We calculated the band gap, density and effective electron mass of 14 crystals that contain lutetium with PBEsol, using VASP 6.6.1, and collected the results in the table.

```
crystal,structure,band gap (eV),density (g/cm³),electron mass (mₑ)
LuNbPb2O6,Fm-3m,2.369,9.27,0.268
LuNiP,half-Heusler,0.518,9.05,0.619
NaLu2AgO4,I-4m2,0.398,8.77,0.315
LuGaO3,R3,3.259,8.27,0.332
Lu4ScAl2GaO12,R3,3.825,7.79,0.440
LuYAl2O6,I-42m,3.747,7.00,0.697
Lu2YSc3O9,P3m1,3.347,6.71,1.364
NaLuCo4O8,F-43m,0.806,6.52,0.894
LiLuF4,I4_1/a,7.159,6.22,0.554
LuAlGa2Se6,R3,0.515,6.02,0.095
LaLuSc2O6,P-3m1,3.058,5.98,0.930
LuYSiGeO7,P1,4.297,5.43,0.449
Cs2LuAgI6,Fm-3m,2.010,5.32,0.212
Rb2LuTlCl6,P4/mmm,0.330,3.66,0.838
```

Among these crystals, Rb2LuTlCl6 has the lowest density (3.66 g/cm³) and LuNbPb2O6 the highest (9.27 g/cm³). Knowing the density of a crystal here tells you little about its effective electron mass. For LuAlGa2Se6 the density is 6.02 g/cm³ and the effective electron mass 0.095 mₑ. For LaLuSc2O6 these are 5.98 g/cm³ and 0.930 mₑ: nearly the same density, clearly different effective electron mass.